**Maximum zone-centre phonon frequency without LO shift, volume per atom and minimum optical phonon frequency of crystals that contain magnesium**

The maximum zone-centre phonon frequency without LO shift, volume per atom and minimum optical phonon frequency of 15 crystals that contain magnesium in this table come from PET-MAD-S 1.6 calculations in UPET.

```json
[
  {"crystal": "Mg2Pd", "structure": "antifluorite", "max. phonon at Γ, no LO shift (cm⁻¹)": 253.80, "volume per atom (Å³)": 20.7, "min. optical phonon at Γ (cm⁻¹)": 181.40},
  {"crystal": "MgGeCS", "structure": "Pmm2", "max. phonon at Γ, no LO shift (cm⁻¹)": 692.00, "volume per atom (Å³)": 16.8, "min. optical phonon at Γ (cm⁻¹)": 146.00},
  {"crystal": "Mg3In", "structure": "Cu3Au type", "max. phonon at Γ, no LO shift (cm⁻¹)": 249.33, "volume per atom (Å³)": 22.2, "min. optical phonon at Γ (cm⁻¹)": 131.07},
  {"crystal": "LiMgAgSn", "structure": "F-43m", "max. phonon at Γ, no LO shift (cm⁻¹)": 316.78, "volume per atom (Å³)": 18.6, "min. optical phonon at Γ (cm⁻¹)": 114.28},
  {"crystal": "YMgScOs", "structure": "F-43m", "max. phonon at Γ, no LO shift (cm⁻¹)": 292.71, "volume per atom (Å³)": 20.4, "min. optical phonon at Γ (cm⁻¹)": 110.30},
  {"crystal": "MgCu2SeS2", "structure": "I-4m2", "max. phonon at Γ, no LO shift (cm⁻¹)": 349.07, "volume per atom (Å³)": 20.0, "min. optical phonon at Γ (cm⁻¹)": 84.34},
  {"crystal": "MgZnS2", "structure": "P3m1", "max. phonon at Γ, no LO shift (cm⁻¹)": 362.15, "volume per atom (Å³)": 21.2, "min. optical phonon at Γ (cm⁻¹)": 79.00},
  {"crystal": "BaLaMg4", "structure": "F-43m", "max. phonon at Γ, no LO shift (cm⁻¹)": 250.98, "volume per atom (Å³)": 31.1, "min. optical phonon at Γ (cm⁻¹)": 69.47},
  {"crystal": "MgPbTeSe", "structure": "R3m", "max. phonon at Γ, no LO shift (cm⁻¹)": 204.46, "volume per atom (Å³)": 27.8, "min. optical phonon at Γ (cm⁻¹)": 57.52},
  {"crystal": "K6MgTe4", "structure": "P6_3mc", "max. phonon at Γ, no LO shift (cm⁻¹)": 244.12, "volume per atom (Å³)": 40.2, "min. optical phonon at Γ (cm⁻¹)": 38.40},
  {"crystal": "Mg2Cd3Te3Se2", "structure": "Cm", "max. phonon at Γ, no LO shift (cm⁻¹)": 282.25, "volume per atom (Å³)": 31.6, "min. optical phonon at Γ (cm⁻¹)": 32.18},
  {"crystal": "Mg3Hg2S5", "structure": "I-4m2", "max. phonon at Γ, no LO shift (cm⁻¹)": 381.84, "volume per atom (Å³)": 24.0, "min. optical phonon at Γ (cm⁻¹)": 24.84},
  {"crystal": "MgTiF6", "structure": "R-3", "max. phonon at Γ, no LO shift (cm⁻¹)": 653.74, "volume per atom (Å³)": 14.2, "min. optical phonon at Γ (cm⁻¹)": -28.62},
  {"crystal": "MgZrN2", "structure": "Ima2", "max. phonon at Γ, no LO shift (cm⁻¹)": 793.19, "volume per atom (Å³)": 17.5, "min. optical phonon at Γ (cm⁻¹)": -177.44},
  {"crystal": "CaMgNCl", "structure": "I-4m2", "max. phonon at Γ, no LO shift (cm⁻¹)": 604.77, "volume per atom (Å³)": 17.1, "min. optical phonon at Γ (cm⁻¹)": -213.18}
]
```

- The maximum zone-centre phonon frequency without LO shift and the volume per atom tend to move in opposite directions: a higher maximum zone-centre phonon frequency without LO shift mostly comes with a smaller volume per atom.
- Compare Mg3Hg2S5 and YMgScOs: the maximum zone-centre phonon frequency without LO shift is higher for Mg3Hg2S5 (381.84 cm⁻¹, against 292.71 cm⁻¹), but the volume per atom is larger (24.0 Å³, against 20.4 Å³).
- K6MgTe4 has the largest volume per atom in the table, 40.2 Å³, and MgTiF6 the smallest, 14.2 Å³.
- 3 crystals here contain tellurium. Their volume per atom averages 33.2 Å³, against 20.3 Å³ for the others.

A negative frequency in the table marks an imaginary mode. Such a mode means the structure is unstable as given.